I calculated the band gap, electron affinity and surface energy of 13 films with (11-20) faces with PBEsol, using SIESTA 5.4.2, and the values are collected below.

```
crystal             crystal structure   film  band gap (eV)  electron affinity (eV)  surface energy (J/m²)
In5As2P3(11-20)                   R3m  6.3 Å           0.50                   4.510                    0.7
Cs2TiBr3Cl3(11-20)                R3m  7.4 Å           1.88                   4.511                    0.1
KYS2(11-20)                      R-3m  6.1 Å           1.65                   2.279                    0.9
ZnCdSeS(11-20)                    R3m  6.1 Å           2.10                   3.621                    0.5
GaInP2(11-20)                     R3m  8.0 Å           1.28                   3.979                    0.7
Pb2SeS(11-20)                    R-3m  4.2 Å           1.67                   3.011                    0.3
Hg5Te3Se2(11-20)                  R3m  9.0 Å           0.87                   4.279                    0.2
In2SbP(11-20)                    P3m1  4.4 Å           1.63                   3.522                    0.4
GaAlAs2(11-20)                    R3m  6.0 Å           0.23                   4.933                    0.8
CdHgS2(11-20)                     R3m  8.3 Å           1.37                   4.347                    0.4
BN(11-20)                    wurtzite  3.8 Å           2.09                   4.175                    3.2
LiAlO2(11-20)                    R-3m  9.8 Å           3.44                   2.272                    2.4
AlGa4P5(11-20)                    R3m  5.8 Å           0.33                   5.064                    1.0
```

Most crystals with a larger band gap have a smaller electron affinity. An exception to this tendency: Cs2TiBr3Cl3(11-20) has a band gap of 1.88 eV, above the 1.28 eV of GaInP2(11-20), but its electron affinity (4.511 eV) is larger than that of GaInP2(11-20) (3.979 eV).

Split by whether they contain gallium, the crystals give mean band gaps of 0.61 eV (the 3 that do) and 1.72 eV (the rest). The band gap ranges from 0.23 eV for GaAlAs2(11-20) to 3.44 eV for LiAlO2(11-20).